Mean nearest-neighbour distance and minimum direct gap of films with (110) faces

For 14 films with (110) faces, the mean nearest-neighbour distance and minimum direct gap below were calculated with PBE using GPAW 26.7.0.

```
crystal,crystal structure,film,mean nearest-neighbour distance (Å),minimum direct gap (eV)
CdSe(110),zinc blende,4.4 Å,2.59,1.86
CdS(110),zinc blende,16.7 Å,2.53,1.37
KCl(110),CsCl type,16.3 Å,3.29,4.26
TiC(110),zinc blende,10.0 Å,2.00,0.51
GaAgSe2(110),I-42d,4.3 Å,2.43,2.37
AlP(110),zinc blende,15.6 Å,2.37,1.67
CsTlBrCl(110),P4mm,10.3 Å,3.16,3.15
LiInTe2(110),I-42d,13.8 Å,2.76,1.61
SrC2(110),I4/mmm,14.6 Å,1.77,1.97
NbBO4(110),I4_1/amd,6.7 Å,1.58,2.80
Ba2YTaO6(110),Fm-3m,9.0 Å,2.16,2.21
SrS(110),rock salt,4.2 Å,2.81,2.66
Hg3TeSe2(110),–,"7 Å, Se at the surface",2.73,0.53
ZnSe(110),zinc blende,10.1 Å,2.44,1.73
```

No clear link between minimum direct gap and mean nearest-neighbour distance appears here. The minimum direct gap ranges from 0.51 eV for TiC(110) to 4.26 eV for KCl(110).